# Calculated values of mean nearest-neighbour distance, minimum direct gap and formation energy for crystals of space group P-3m1

The following table gives the mean nearest-neighbour distance, minimum direct gap and formation energy for 11 crystals of space group P-3m1. These values come from HSE06 calculations carried out in VASP 6.6.1.

```
crystal    mean nearest-neighbour distance (Å)  minimum direct gap (eV)  formation energy (eV/atom)
Ca2MgO3                                   2.29                     5.93                       -2.89
Sr2CaS3                                   2.95                     4.06                       -2.29
Mg4ZnCdO6                                 2.13                     3.90                       -2.28
Sr2CaSe3                                  3.06                     3.82                       -2.24
Mg4ZnHgO6                                 2.14                     2.60                       -2.10
Sr2CaTe3                                  3.28                     3.34                       -1.91
Li6NCl3                                   2.26                     3.34                       -1.33
Li6Br3N                                   2.34                     3.11                       -1.19
Li6I3N                                    2.47                     3.15                       -0.95
Sn2PbTe3                                  3.19                     0.52                       -0.34
SiSn                                      2.53                     0.90                        0.14
```

Where the formation energy is higher, the minimum direct gap is usually smaller. The trend does not hold for Li6NCl3 and Mg4ZnHgO6. Although the formation energy of Li6NCl3 is higher (-1.33 eV/atom compared with -2.10 eV/atom), its minimum direct gap is larger, at 3.34 eV against 2.60 eV. Along the series Sr2CaS3 4.06 eV, Sr2CaSe3 3.82 eV, Sr2CaTe3 3.34 eV, each step down the group lowers the minimum direct gap. Crystals that contain calcium, 4 in number, have a mean minimum direct gap of 4.29 eV, whereas the others have one of 2.50 eV. The minimum direct gap spans from 0.52 eV for Sn2PbTe3 to 5.93 eV for Ca2MgO3.